Results for crystals of three elements: elastic constant C12, Young's modulus and Debye temperature

This table holds elastic constant C12, Young's modulus and Debye temperature for 16 crystals of three elements. The values come from SevenNet-0 calculations run in SevenNet.

| crystal | C12 (GPa) | Young's modulus (GPa) | elastic Debye temperature (K) |
|---|---|---|---|
| Hf2Co12P7 (P-6) | 184.7 | 161 | 383.70 |
| LaSmCl6 (P-6) | 17.1 | 43 | 229.65 |
| AlInAu (half-Heusler) | 69.4 | 27 | 125.40 |
| Zr3HfS8 (I-42m) | 88.6 | 53 | 243.54 |
| Al3AsN2 (P3m1) | 68.7 | 113 | 468.13 |
| NbMoSi4 (P4/mmm) | 145.2 | 157 | 434.60 |
| In7Sb2P5 (R3m) | 31.3 | 42 | 194.09 |
| GaIn3As4 (P-43m) | 35.0 | 53 | 213.73 |
| HfTi2N3 (I4/mmm) | 302.4 | 323 | 583.47 |
| Al2CuAg (P-6m2) | 83.3 | 55 | 243.38 |
| YGaN2 (R-3m) | 162.1 | 90 | 328.48 |
| HfVO4 (R-3m) | 198.3 | 223 | 495.38 |
| HfWN (P31m) | 211.3 | 195 | 303.08 |
| Al3CuPt (P3m1) | 107.5 | 77 | 262.62 |
| BeCu3Te4 (P-43m) | 58.3 | 10 | 87.16 |
| NaInO (P4/mmm) | 26.9 | 65 | 293.41 |

Crystals with a higher elastic constant C12 mostly have a higher Young's modulus as well. Compare AlInAu with NaInO. With 69.4 GPa, AlInAu has a higher elastic constant C12 than NaInO (26.9 GPa), and still its Young's modulus of 27 GPa is lower than that of NaInO, which is 65 GPa.